**Calculated values of ionisation energy, electron affinity and minimum direct gap for films with (11-20) faces**

The following table holds the ionisation energy, electron affinity and minimum direct gap of 11 films with (11-20) faces. Each value was obtained from a vdW-DF2 calculation in SIESTA 5.4.2. Before these calculations, the structures were relaxed with PBE.

| crystal | crystal structure | film | ionisation energy (eV) | electron affinity (eV) | minimum direct gap (eV) |
|---|---|---|---|---|---|
| Al5As3P2(11-20) | R3m | 6.0 Å | 5.440 | 4.857 | 0.60 |
| Ga2PN(11-20) | P3m1 | 3.6 Å | 5.528 | 3.355 | 2.17 |
| Na3ICl2(11-20) | P-3m1 | 8.5 Å | 5.701 | 2.493 | 3.21 |
| LiNbO3(11-20) | R3c | 5.2 Å | 7.051 | 3.775 | 3.41 |
| ZnGeN2(11-20) | R3m | 4.8 Å | 5.866 | 5.372 | 0.74 |
| K2HCl(11-20) | R-3m | 6.4 Å | 3.961 | 0.921 | 3.04 |
| KCaCO3F(11-20) | P-6m2 | 12.9 Å | 5.923 | 2.044 | 3.88 |
| MgSnN2(11-20) | P3m1 | 3.5 Å | 5.663 | 4.397 | 1.40 |
| Ga2SbAs(11-20) | P3m1 | 4.2 Å | 5.264 | 3.783 | 1.48 |
| ZnGeSeC(11-20) | R3m | 5.3 Å | 4.838 | 4.534 | 0.46 |
| B2PN(11-20) | R3m | 7.3 Å | 5.384 | 4.769 | 1.23 |

The minimum direct gap and the electron affinity broadly run in opposite directions. One exception is LiNbO3(11-20). Its minimum direct gap of 3.41 eV exceeds the 3.04 eV of K2HCl(11-20), but its electron affinity (3.775 eV) is larger than that of K2HCl(11-20) (0.921 eV). The comparison of ZnGeN2(11-20) and ZnGeSeC(11-20) likewise runs against the tendency. ZnGeN2(11-20) has a minimum direct gap of 0.74 eV, which is larger than the 0.46 eV of ZnGeSeC(11-20). Its electron affinity of 5.372 eV is nevertheless larger than the 4.534 eV of ZnGeSeC(11-20). Of all crystals in the table, KCaCO3F(11-20) has the largest minimum direct gap, at 3.88 eV. The smallest minimum direct gap belongs to ZnGeSeC(11-20), at 0.46 eV.